Comparing band gaps among crystals that contain sulfur

For 11 crystals that contain sulfur, the band gaps were computed with PBE. The program used was Quantum ESPRESSO. The table summarises the results. These calculations start from crystal structures that had been relaxed with PBEsol. We should point out that the mean atomic mass is simply obtained from the formula and was not calculated.

| crystal | structure | band gap (eV) | mean atomic mass (u) |
|---|---|---|---|
| In2CS | R3m | 0.00 | 68 |
| Ba3GeS4 | Pm-3m | 1.27 | 77 |
| KInS2 | R-3m | 2.06 | 55 |
| Cd3PbS4 | R3m | 1.38 | 84 |
| Al4SeS3 | Pm | 1.79 | 35 |
| Hg4SeS3 | Pm | 0.00 | 122 |
| Pb3TeSeS | I4mm | 0.33 | 143 |
| Au2BiS3 | P2_1/c | 0.66 | 117 |
| RbLiS2 | P3m1 | 1.45 | 39 |
| Pb5Se4S | I4/mmm | 0.25 | 138 |
| CaMgSO | R3m | 2.25 | 28 |

In most cases, a crystal whose band gap is larger has a mean atomic mass that is lower. The trend does not hold for Au2BiS3 and In2CS. Although the band gap of Au2BiS3 is larger (0.66 eV compared with 0.00 eV), its mean atomic mass of 117 u is higher than the 68 u of In2CS.